Density and mean nearest-neighbour distance of crystals of two elements

Take 10 crystals of two elements. Their density and mean nearest-neighbour distance were worked out with PET-OMat-S in UPET, and that is what the table shows. The mean atomic mass is just the formula worked out, not something the calculations produce.

```
crystal	structure	density (g/cm³)	mean atomic mass (u)	mean nearest-neighbour distance (Å)
FeF3	ReO3 type	3.147	28.2	1.952
GeO2	P6_322	3.196	34.9	1.749
Ti3Si	Pmmn	4.559	42.9	2.695
PtS2	Fd-3m	6.667	86.4	2.402
WO3	Im-3	6.710	58.0	1.929
Zr2Cu	I4/mmm	7.012	82.0	2.861
Al3Ir	C2/m	7.653	68.3	2.616
Ni2Ru	Amm2	10.153	72.8	2.531
WMo2	Fmmm	13.063	125.2	2.741
TaPt3	Pmmn	20.038	191.5	2.796
```

Of all the crystals here, the mean nearest-neighbour distance is largest for Zr2Cu (2.861 Å) and smallest for GeO2 (1.749 Å). Looking across the table, a larger mean nearest-neighbour distance tends to come with a higher mean atomic mass. The tendency does not hold for every pair. Ti3Si has the larger mean nearest-neighbour distance (2.695 Å against 2.402 Å for PtS2), yet its mean atomic mass of 42.9 u is lower than that of PtS2, at 86.4 u.